**Crystals that contain zinc: bulk modulus, formation energy and Young's modulus**

For 10 crystals that contain zinc, bulk modulus, formation energy and Young's modulus were calculated with SevenNet-l3i5, using SevenNet 0.13.0. The results are tabulated below.

| crystal | bulk modulus (GPa) | formation energy (eV/atom) | Young's modulus (GPa) |
|---|---|---|---|
| MgZnF4 (Cmmm) | 94.32 | -2.9613 | 105.8 |
| Mg2ZnSnO4 (Cmmm) | 138.82 | -1.7022 | 93.5 |
| CaZn2SnO4 (C2/m) | 82.36 | -1.5272 | 67.5 |
| Zn2GeSnO6 (R3) | 178.77 | -1.4958 | 206.9 |
| Mg3ZnS4 (Pm-3m) | 75.38 | -1.1874 | 102.2 |
| Mg2Zn5SeS6 (R3m) | 63.22 | -0.9474 | 64.7 |
| Zn4SeS3 (P3m1) | 65.07 | -0.7757 | 70.8 |
| Zn7HgSeS7 (Pm) | 63.47 | -0.6977 | 66.7 |
| ZnAl2Ga2Pt (R3m) | 86.42 | -0.4274 | 44.4 |
| Na4Zn4Sb2AsP (I4mm) | 31.98 | -0.3560 | 30.0 |

The table shows a tendency for Young's modulus to follow bulk modulus. Crystals with a higher bulk modulus mostly have a higher Young's modulus. Compare ZnAl2Ga2Pt and Zn4SeS3: bulk modulus is 86.42 GPa and 65.07 GPa, Young's modulus is 44.4 GPa and 70.8 GPa. So ZnAl2Ga2Pt has the higher bulk modulus but the lower Young's modulus. The highest bulk modulus in the table belongs to Zn2GeSnO6 (178.77 GPa), the lowest to Na4Zn4Sb2AsP (31.98 GPa). For the 3 crystals that contain oxygen, the mean bulk modulus comes to 133.32 GPa. The other crystals give 68.55 GPa.